### Calculated formation energy and net spin moment per atom for crystals that contain ruthenium

Below are the formation energy and net spin moment per atom for 11 crystals that contain ruthenium, calculated with PBE as implemented in VASP 6.6.1. The mean atomic mass does not depend on the calculations at all, as it is fixed by the formula.

```
crystal      structure  formation energy (eV/atom)  mean atomic mass (u)  net moment per atom (μB)
Co3Ru       Cu3Au type                        0.16                  69.5                      0.90
SrCaRu2O6        Fm-3m                       −1.74                  42.6                      0.35
Zn2RhRu        Heusler                       −0.06                  83.7                      0.23
Ba3LaRu2O9    P6_3/mmc                       −2.20                  59.8                      0.20
Sr2RuSnO6         C2/m                       −1.97                  49.1                      0.20
NiPt2Ru         P4/mmm                        0.12                 137.5                      0.15
Sr2TaRuO6       P4/mmm                       −2.46                  55.3                      0.11
Ru4GePb            P-6                        0.47                 114.0                      0.09
RuPbS4            Cmmm                        0.06                  72.8                      0.00
V2RuB2          P4/mnc                       −0.62                  44.9                      0.00
VRu3B4          P6_3/m                       −0.26                  49.7                      0.00
```

The formation energy spans from −2.46 eV/atom for Sr2TaRuO6 up to 0.47 eV/atom for Ru4GePb. Crystals with a higher formation energy tend to have a higher mean atomic mass as well, though the trend is not strict. One pair that goes against the trend is SrCaRu2O6 and Sr2TaRuO6. The formation energy is −1.74 eV/atom for SrCaRu2O6 and −2.46 eV/atom for Sr2TaRuO6, while the mean atomic mass is 42.6 u and 55.3 u, so the mean atomic mass of SrCaRu2O6 is lower despite its higher formation energy. A further case that does not fit is V2RuB2 compared with Ba3LaRu2O9: even with the higher formation energy of the two, −0.62 eV/atom against −2.20 eV/atom, V2RuB2 shows a lower mean atomic mass of 44.9 u, while Ba3LaRu2O9 sits at 59.8 u. Averaged over the 4 entries that contain oxygen, the formation energy is −2.09 eV/atom, while the remaining crystals average −0.02 eV/atom. Calculations like these do not tell us whether all of these crystals can actually be made, and some of them exist only on paper.